# Results for point defects in crystals that contain tungsten: change in volume per atom, density of states near the Fermi level and distance to the site's neighbours

The table lists 18 point defects in crystals that contain tungsten with their change in volume per atom, density of states near the Fermi level and distance to the site's neighbours. All values were calculated with optB88-vdW in CP2K.

| crystal | crystal structure | defect | change in volume (%) | DOS within 0.4 eV of the Fermi level (states/eV per atom) | mean distance to neighbours (Å) |
|---|---|---|---|---|---|
| VCrWN3 | P3m1 | 8.33% C | 0.108 | 0.6 | 2.112 |
| NbWTe2S2 | P-6m2 | In-doped, cell of 24 atoms | 4.146 | 0.7 | 2.675 |
| TaWMo2Si8 | Pmmm | 6.25% In | 3.031 | 0.3 | 2.763 |
| HfWTe3S | P3m1 | In-doped, cell of 24 atoms | 1.019 | 0.3 | 2.742 |
| ReWMo2S8 | Pmm2 | 12.5% P | −2.150 | 0.4 | 2.439 |
| TaWTe2Se2 | P3m1 | 12.5% N, +2% biaxial strain in the (0001) plane | −0.381 | 0.4 | 2.010 |
| TaWSeS3 | P3m1 | 16.7% Sb | 3.842 | 0.3 | 3.028 |
| W2Te3S | Pm | 25% Sb | 3.459 | 0.5 | 2.727 |
| NbWSe4 | P-6m2 | 6.25% P | −0.625 | 0.5 | 2.429 |
| NbW2MoS8 | P-6m2 | 3.12% Sb | 1.760 | 0.2 | 2.974 |
| TaVWN3 | P-6 | 16.7% Nb | 0.184 | 0.6 | 2.160 |
| ReWMo2Se8 | Imm2 | 6.25% P | −1.927 | 0.3 | 2.434 |
| TaWSi4 | C2/m | 25% Nb | 1.069 | 0.3 | 2.691 |
| TiRu5W4 | P4/mmm | 25% Ta | 1.213 | 0.9 | 2.832 |
| W3MoTe4Se4 | Pm | 12.5% Br | −1.174 | 0.3 | 2.633 |
| TaWS4 | P-6m2 | Nb-doped, cell of 24 atoms | 1.167 | 0.4 | 2.485 |
| Ta2WMoSi8 | Cmm2 | 25% Nb | 0.080 | 0.3 | 2.682 |
| TaWTeS3 | P3m1 | 8.33% Cl | 0.158 | 0.3 | 2.600 |

The largest distance to the site's neighbours belongs to TaWSeS3 with 16.7% Sb, at 3.028 Å. The smallest belongs to TaWTe2Se2 with 12.5% N, at 2.010 Å. The change in volume per atom and the distance to the site's neighbours tend to rise together. A larger change in volume per atom usually comes with a larger distance to the site's neighbours.

TaVWN3 with 16.7% Nb and W3MoTe4Se4 with 12.5% Br go against this. TaVWN3 with 16.7% Nb has a larger change in volume per atom (0.184 % against −1.174 %), yet its distance to the site's neighbours is smaller (2.160 Å against 2.633 Å). In-doped NbWTe2S2 and TiRu5W4 with 25% Ta also break the trend. In-doped NbWTe2S2 has the larger change in volume per atom (4.146 % against 1.213 %), but its distance to the site's neighbours is smaller (2.675 Å against 2.832 Å).